## Band gaps for crystals of space group P4mm

For 8 crystals of space group P4mm, the band gaps were calculated in Quantum ESPRESSO 7.5 at the rSCAN level and are listed in the table. Structure relaxation was done earlier, with PBEsol. Only the mean atomic mass is not a calculated value. It is derived from the formula.

```
crystal,band gap (eV),mean atomic mass (u)
BaTiO3,2.35,47
Cs3TaNb2O9,2.04,61
Ti2HgN2,0.00,65
Cs2LiAgCl4,3.20,65
Al9CuAgIr,0.00,51
Cs2KLiCl4,4.39,57
Mn3Co3Ni2,0.00,57
Mn3Ni2Pt3,0.00,108
```

The mean atomic mass varies without a clear pattern when the crystals are ordered by band gap. The 3 crystals that contain caesium have a mean band gap of 3.21 eV, the others one of 0.47 eV.